### Density of states near the Fermi level and maximum atomic spin moment for a set of crystals that contain manganese

Below are the density of states near the Fermi level and maximum atomic spin moment of 9 crystals that contain manganese. All values come from r2SCAN calculations run in VASP.

```
crystal	DOS within 0.2 eV of the Fermi level (states/eV per atom)	max. spin moment of an atom (μB)
MnAu3 (Cu3Au type)	0.38	4.370
MnHO2 (Cmcm)	0.31	3.848
MnCrS2 (P4/mmm)	0.29	4.480
SrMn2BiO6 (I4mm)	0.11	3.325
MnSn2 (P4/mmm)	0.50	3.859
MnAuSn (half-Heusler)	0.28	4.219
MnFeAs (P-62m)	0.37	3.489
Mn4Ga5Ni (P4/mmm)	0.47	3.089
MnFeSn4 (I422)	0.54	3.380
```

No clear connection between density of states near the Fermi level and maximum atomic spin moment appears in these results. The largest maximum atomic spin moment in the table belongs to MnCrS2, at 4.480 μB, and the smallest to Mn4Ga5Ni, at 3.089 μB.